Recorded below are the band gap, electron affinity and ionisation energy of 7 films with (11-20) faces. Every value was calculated with HSE06 using Quantum ESPRESSO 7.5. Structural relaxation preceded these calculations and was done with PBEsol.

```
crystal            crystal structure                    film  band gap (eV)  electron affinity (eV)  ionisation energy (eV)
YScN2(11-20)                       –  8 Å, Sc at the surface           1.90                     1.6                     3.5
Sr2PH(11-20)                    P3m1                   4.4 Å           2.03                     1.5                     3.5
Y2ScAlN4(11-20)                    –  8 Å, Al at the surface           2.32                     1.7                     4.0
CsRbH2(11-20)                   R-3m                  10.7 Å           2.84                     0.7                     3.6
LiAg2BrCl2(11-20)               P3m1                   7.7 Å           3.44                     3.7                     7.1
Al2PN(11-20)                     R3m                   3.4 Å           3.57                     2.9                     6.5
LiBr(11-20)                        –  8 Å, Br at the surface           6.16                     1.8                     8.0
```

The ionisation energy and the band gap broadly go together: crystals whose ionisation energy is higher mostly have a larger band gap. Y2ScAlN4(11-20) and CsRbH2(11-20) do not fit the pattern. With 4.0 eV, Y2ScAlN4(11-20) has a higher ionisation energy than CsRbH2(11-20) with 3.6 eV, yet the band gap of Y2ScAlN4(11-20) (2.32 eV) is smaller than that of CsRbH2(11-20) (2.84 eV).